The table below gives the mean nearest-neighbour distance, density, minimum optical phonon frequency and maximum zone-centre phonon frequency without LO shift of 10 crystals that contain chlorine, which I calculated with PET-OMat-S in UPET.

```
crystal              mean nearest-neighbour distance (Å)  density (g/cm³)  min. optical phonon at Γ (cm⁻¹)  max. phonon at Γ, no LO shift (cm⁻¹)
AgCl (wurtzite)                                     2.61              4.3                             25.5                                190.03
Ca3PCl3 (Pm-3m)                                     2.86              2.3                             65.0                                261.67
La2Mn2N3Cl3 (P-6m2)                                 2.29              4.5                           −132.0                                557.24
KClO4 (F-43m)                                       1.76              2.1                            −75.9                               1016.06
NaZnHCl2 (Pmmm)                                     2.34              3.0                            −44.6                               1471.05
LiAuCl2 (P3m1)                                      2.38              4.8                            −76.8                                333.68
Rb3BrCl2 (P-3m1)                                    3.48              3.3                             59.1                                106.30
NaYBr2Cl2 (R3m)                                     2.85              3.3                             45.8                                234.87
Cs2CrAgCl6 (P-3m1)                                  2.68              3.4                             36.7                                291.69
CuCl (wurtzite)                                     2.32              4.2                             33.8                                253.69
```

The minimum optical phonon frequency ranges from −132.0 cm⁻¹ for La2Mn2N3Cl3 to 65.0 cm⁻¹ for Ca3PCl3. Crystals with a larger mean nearest-neighbour distance mostly have a higher minimum optical phonon frequency as well.

LiAuCl2 goes against this. Its mean nearest-neighbour distance is larger than that of CuCl (2.38 Å against 2.32 Å), yet its minimum optical phonon frequency is lower (−76.8 cm⁻¹ against 33.8 cm⁻¹). La2Mn2N3Cl3 and CuCl have nearly the same mean nearest-neighbour distance (2.29 Å and 2.32 Å) but clearly different minimum optical phonon frequency (−132.0 cm⁻¹ and 33.8 cm⁻¹). The phonon table uses negative numbers for imaginary frequencies. I read any such value as a sign that this form of the structure is not stable.